Calculated with SevenNet-0 in SevenNet, the density, maximum zone-centre phonon frequency without LO shift and Debye temperature of 16 crystals that contain indium are collected in the table below.

```
crystal,structure,density (g/cm³),"max. phonon at Γ, no LO shift (cm⁻¹)",elastic Debye temperature (K)
YV2InO8,I-4,5.05,774.2,397.9
AlGa3InN5,Imm2,5.69,698.5,542.4
AlInCu2O4,C2/m,5.63,670.6,418.7
In2Cd3SnO8,Cm,6.47,625.5,268.7
ScInO3,R32,5.45,585.6,474.1
InN,wurtzite,6.65,532.2,354.1
Al3InSbAs3,Ima2,4.25,316.3,259.3
Al2In3As5,Cm,4.75,306.0,237.9
In8As5P3,Pm,5.10,302.7,217.6
Ga4InSb4P,Cm,5.19,298.1,195.1
In6Sb2AsP3,Cm,5.05,286.5,181.9
InNi2Sb,Pmn2_1,8.87,207.0,186.0
InNi2AuBi,P3m1,11.23,168.8,158.2
In2CuAg4Pd,Pmm2,9.73,155.7,167.3
InSb,zinc blende,5.38,153.2,155.1
InAuBi,P4/nmm,10.47,106.8,92.1
```

Where the Debye temperature is higher, the maximum zone-centre phonon frequency without LO shift is usually higher too. The tendency fails for ScInO3 and YV2InO8. Although ScInO3 has the higher Debye temperature, 474.1 K against 397.9 K, its maximum zone-centre phonon frequency without LO shift of 585.6 cm⁻¹ is lower than the 774.2 cm⁻¹ of YV2InO8. Of all entries, AlGa3InN5 reaches the highest Debye temperature (542.4 K) and InAuBi the lowest (92.1 K).